# Transverse speed of sound and Poisson's ratio of crystals that contain titanium

This table summarises the transverse speed of sound and Poisson's ratio of 20 crystals that contain titanium. The values are not measured but were calculated with PET-OMat-S in UPET 0.3.1.

```
crystal                transverse speed of sound (km/s)  Poisson's ratio
TiAl2CoCu2 (Amm2)                                   2.3             0.39
TiV2Fe3 (P-3m1)                                     2.9             0.36
TiAl4CoNi2 (Pm)                                     2.7             0.35
La2TiRuO6 (R-3)                                     3.0             0.35
TiAlPt2 (P4/mmm)                                    2.2             0.34
Ti3TaMn4 (Fmmm)                                     2.8             0.34
Ti2AuPt (P4/mmm)                                    2.3             0.32
Ti2NiCu (P4/nmm)                                    3.1             0.30
Zr2TiMoN2 (Amm2)                                    3.7             0.29
Hf3TiNb2N6 (P-3m1)                                  3.5             0.29
ZrTiPb2O6 (P4/mmm)                                  3.2             0.28
Ti2SiC (R-3m)                                       4.4             0.28
TiCoAs (half-Heusler)                               3.4             0.28
ZrTi2NbN4 (P4/mmm)                                  4.6             0.27
ZrTiSi (P-62m)                                      3.7             0.27
Ti3Al8Mo (Imm2)                                     4.0             0.26
Ti2RuSi2 (P4/mbm)                                   4.1             0.26
Hf3Ti2N5 (Immm)                                     3.7             0.26
TiWSi4 (F222)                                       4.3             0.22
ScTiB4 (Immm)                                       7.5             0.10
```

The table shows a broad inverse tendency: where the transverse speed of sound is higher, the Poisson's ratio is usually lower. One departure concerns Ti2SiC and Hf3Ti2N5. With a transverse speed of sound of 4.4 km/s, Ti2SiC exceeds Hf3Ti2N5 (3.7 km/s), while its Poisson's ratio, at 0.28, is higher than that of Hf3Ti2N5, at 0.26. The transverse speed of sound ranges from 2.2 km/s for TiAlPt2 to 7.5 km/s for ScTiB4.